We calculate the lattice parameter a and lattice parameter b of 7 crystals of space group Immm that contain nitrogen with PET-OMat-S+D3(BJ), running UPET, and collect the results in this table.

| crystal | a (Å) | b (Å) |
|---|---|---|
| Lu2In3N5 | 3.324 | 4.72 |
| Sc3In2N5 | 3.230 | 4.57 |
| Sc2InN3 | 3.224 | 4.55 |
| Sc2GaN3 | 3.118 | 4.48 |
| Sc2AlN3 | 3.059 | 4.42 |
| Sc3Al2N5 | 3.031 | 4.39 |
| Al2InN3 | 2.994 | 4.33 |

If we sort the table by lattice parameter b, the lattice parameter a column falls into the same order without exception. The lattice parameter a ranges from 2.994 Å for Al2InN3 to 3.324 Å for Lu2In3N5. The 3 crystals that contain aluminium have a mean lattice parameter a of 3.028 Å. The others average 3.224 Å.